**Table of density of states near the Fermi level, mean nearest-neighbour distance and Fermi velocity for crystals with the rock-salt structure that contain sulfur**

For 9 crystals with the rock-salt structure that contain sulfur, density of states near the Fermi level, mean nearest-neighbour distance and Fermi velocity were calculated with LDA using CP2K. The results are given below.

```
crystal  DOS within 0.2 eV of the Fermi level (states/eV per atom)  mean nearest-neighbour distance (Å)  mean Fermi velocity (×10⁵ m/s)
HgS                                                          0.451                               2.7079                             6.2
ZrS                                                          0.594                               2.5604                             8.7
VS                                                           1.239                               2.3782                             3.5
YS                                                           0.415                               2.7007                             9.5
CuS                                                          0.477                               2.3850                             8.2
ScS                                                          0.479                               2.5467                             7.8
MnS                                                          0.575                               2.4482                             6.1
LaS                                                          0.461                               2.8939                             8.7
InS                                                          0.470                               2.7694                             8.2
```

Of all entries, LaS has the largest mean nearest-neighbour distance, 2.8939 Å, and VS the smallest, 2.3782 Å. Mean nearest-neighbour distance and density of states near the Fermi level tend to move in opposite directions in this table. The tendency does not hold for ZrS compared with CuS. Although the mean nearest-neighbour distance of ZrS is larger (2.5604 Å against 2.3850 Å), its density of states near the Fermi level, 0.594 states/eV per atom, is higher than the 0.477 states/eV per atom of CuS. LaS and YS also run counter to the tendency. Of the two, LaS has the larger mean nearest-neighbour distance (2.8939 Å versus 2.7007 Å), while its density of states near the Fermi level is higher (0.461 states/eV per atom versus 0.415 states/eV per atom). For ScS 2.5467 Å, YS 2.7007 Å, LaS 2.8939 Å, which differ only in one element taken from successive periods of the same group, each step down the group raises the mean nearest-neighbour distance.